Calculated work function, density of states near the Fermi level, surface energy and mean nearest-neighbour distance of films with (110) faces

Calculated values of work function, density of states near the Fermi level, surface energy and mean nearest-neighbour distance are given below for 9 films with (110) faces. All calculations were performed with rev-vdW-DF2 in CP2K 2026.2.

```
crystal,crystal structure,film,work function (eV),DOS within 0.2 eV of the Fermi level (states/eV per atom),surface energy (J/m²),mean nearest-neighbour distance (Å)
Ti2AlCu(110),Pmmm,4.6 Å,4.575,1.35,1.883,2.5750
TiNbGa2(110),Pmmm,9.1 Å,4.863,0.85,1.731,2.7392
InP(110),rock salt,5.9 Å,4.887,0.72,0.896,2.7265
CaHg(110),CsCl type,10.5 Å,3.334,0.72,0.718,3.2304
W(110),bcc,11.2 Å,5.021,0.68,3.668,2.6947
HfPdBi(110),I4mm,14.3 Å,4.165,0.67,1.198,2.8356
WSiGe(110),I4mm,9.2 Å,4.669,0.62,2.157,2.5567
HfTiN2(110),P4/mmm,8.8 Å,2.548,0.52,1.768,2.1104
Hf2CN(110),P4/mmm,9.1 Å,3.269,0.18,1.948,2.2065
```

In general, the mean nearest-neighbour distance is smaller where the surface energy is higher. One exception is given by W(110) and HfTiN2(110), with values of surface energy of 3.668 J/m² and 1.768 J/m² and values of mean nearest-neighbour distance of 2.6947 Å and 2.1104 Å. Here the crystal with the higher surface energy, W(110), has the larger mean nearest-neighbour distance.